This table covers 21 crystals that contain lanthanum. The columns give density and mean nearest-neighbour distance, calculated with LDA using Quantum ESPRESSO. The mean atomic mass is not a result of the calculations. It follows from the formula.

```json
[
  {"crystal": "La2ScHf (Pmm2)", "density (g/cm³)": 7.907, "mean atomic mass (u)": 125, "mean nearest-neighbour distance (Å)": 3.2125},
  {"crystal": "LaIn3 (Cu3Au type)", "density (g/cm³)": 7.961, "mean atomic mass (u)": 121, "mean nearest-neighbour distance (Å)": 3.2910},
  {"crystal": "La2SbAs (P4/mmm)", "density (g/cm³)": 6.476, "mean atomic mass (u)": 119, "mean nearest-neighbour distance (Å)": 3.1207},
  {"crystal": "LaPd3 (Cu3Au type)", "density (g/cm³)": 10.913, "mean atomic mass (u)": 115, "mean nearest-neighbour distance (Å)": 2.9102},
  {"crystal": "La3InN (Pm-3m)", "density (g/cm³)": 7.151, "mean atomic mass (u)": 109, "mean nearest-neighbour distance (Å)": 2.7192},
  {"crystal": "K3La2YTe6 (C2/m)", "density (g/cm³)": 4.956, "mean atomic mass (u)": 104, "mean nearest-neighbour distance (Å)": 3.1610},
  {"crystal": "La2PSe (P4/mmm)", "density (g/cm³)": 6.097, "mean atomic mass (u)": 97, "mean nearest-neighbour distance (Å)": 2.9745},
  {"crystal": "LaYSe2 (P4/mmm)", "density (g/cm³)": 6.478, "mean atomic mass (u)": 96, "mean nearest-neighbour distance (Å)": 2.9114},
  {"crystal": "LaYI2O2 (Imma)", "density (g/cm³)": 6.042, "mean atomic mass (u)": 86, "mean nearest-neighbour distance (Å)": 2.6052},
  {"crystal": "La2Co3Cu3 (Pmmm)", "density (g/cm³)": 9.231, "mean atomic mass (u)": 81, "mean nearest-neighbour distance (Å)": 2.6469},
  {"crystal": "LaCu2Si2 (Fmmm)", "density (g/cm³)": 6.621, "mean atomic mass (u)": 64, "mean nearest-neighbour distance (Å)": 2.5263},
  {"crystal": "LaAl2 (cubic Laves)", "density (g/cm³)": 5.017, "mean atomic mass (u)": 64, "mean nearest-neighbour distance (Å)": 2.9886},
  {"crystal": "LaTaO4 (Cmc2_1)", "density (g/cm³)": 8.094, "mean atomic mass (u)": 64, "mean nearest-neighbour distance (Å)": 2.0058},
  {"crystal": "LaNi2Si2 (I4/mmm)", "density (g/cm³)": 6.686, "mean atomic mass (u)": 62, "mean nearest-neighbour distance (Å)": 2.4646},
  {"crystal": "LaInO3 (R-3c)", "density (g/cm³)": 7.439, "mean atomic mass (u)": 60, "mean nearest-neighbour distance (Å)": 2.1602},
  {"crystal": "LaYTa2O8 (P2)", "density (g/cm³)": 7.943, "mean atomic mass (u)": 60, "mean nearest-neighbour distance (Å)": 1.9808},
  {"crystal": "LaC2 (I4/mmm)", "density (g/cm³)": 5.592, "mean atomic mass (u)": 54, "mean nearest-neighbour distance (Å)": 1.7258},
  {"crystal": "KLaO2 (R-3m)", "density (g/cm³)": 4.974, "mean atomic mass (u)": 53, "mean nearest-neighbour distance (Å)": 2.5164},
  {"crystal": "La2AlInO6 (R-3)", "density (g/cm³)": 7.145, "mean atomic mass (u)": 52, "mean nearest-neighbour distance (Å)": 2.0113},
  {"crystal": "LaSi6 (Cmcm)", "density (g/cm³)": 4.064, "mean atomic mass (u)": 44, "mean nearest-neighbour distance (Å)": 2.4553},
  {"crystal": "CaLaAlO4 (I4mm)", "density (g/cm³)": 5.505, "mean atomic mass (u)": 39, "mean nearest-neighbour distance (Å)": 2.0267}
]
```

As a tendency, a higher mean atomic mass goes with a larger mean nearest-neighbour distance. LaTaO4 and KLaO2 go against the tendency. The mean atomic mass is higher for LaTaO4, at 64 u against 53 u. Its mean nearest-neighbour distance is still smaller, at 2.0058 Å against 2.5164 Å. Of all entries, LaIn3 has the largest mean nearest-neighbour distance (3.2910 Å). LaC2 has the smallest (1.7258 Å).